We report the volume per atom and density of 18 crystals of space group P6/mmm, calculated at the rev-vdW-DF2 level with VASP. No calculation enters the mean atomic mass, which is fixed by the formula.

```
crystal,mean atomic mass (u),volume per atom (Å³),density (g/cm³)
NbAu2,162.3,17.3,15.6
HfB2,66.7,9.9,11.2
HfSi2,78.2,16.3,8.0
CaZrCo10,60.1,13.0,7.7
CaMnCo10,57.0,12.8,7.4
WO3,58.0,15.3,6.3
ZrB2,37.6,10.2,6.1
WSe3,105.2,32.3,5.4
BaGa2,92.3,28.5,5.4
YB2,36.8,12.0,5.1
SrGa2,75.7,25.5,4.9
InP2N3,36.5,13.1,4.6
TiB2,23.2,8.5,4.5
WS3,70.0,27.7,4.2
LaTiAl4,49.1,20.0,4.1
AgC12,19.4,11.8,2.7
LiC12,11.6,8.5,2.3
NaC12,12.9,9.4,2.3
```

Crystals with a higher mean atomic mass tend to have a higher density as well. An exception is WS3, whose mean atomic mass of 70.0 u exceeds that of ZrB2 (37.6 u), yet whose density (4.2 g/cm³) is lower than that of ZrB2 (6.1 g/cm³). More room per atom explains why WS3 is less dense than ZrB2 although its atoms are heavier. Its volume per atom is 27.7 Å³, compared with 10.2 Å³, and density is mean atomic mass over volume per atom.